**Table of band gap, volume per atom and lattice parameter c for crystals of space group R3c**

In this exercise we look at 6 crystals of space group R3c. Their band gap, volume per atom and lattice parameter c were calculated with AM05, using VASP, and are listed in the table.

\begin{tabular}{lrrr}
\hline
crystal & band gap (eV) & volume per atom (Å³) & c (Å) \\
\hline
ScBiO3 & 3.164 & 13.64 & 14.398 \\
LiTaO3 & 3.697 & 10.61 & 13.795 \\
AlInO3 & 2.467 & 10.23 & 13.363 \\
AlBiO3 & 2.866 & 11.04 & 13.284 \\
AlGaO3 & 3.961 & 9.11 & 13.210 \\
ScAlO3 & 4.707 & 9.77 & 13.165 \\
\hline
\end{tabular}

On the whole, the lattice parameter c is larger where the volume per atom is larger. The tendency does not hold for AlBiO3 and LiTaO3: AlBiO3 has the larger volume per atom, 11.04 Å³ against 10.61 Å³, but a smaller lattice parameter c, 13.284 Å against 13.795 Å. At the top of the range of volume per atom is ScBiO3 with 13.64 Å³. At the bottom is AlGaO3 with 9.11 Å³.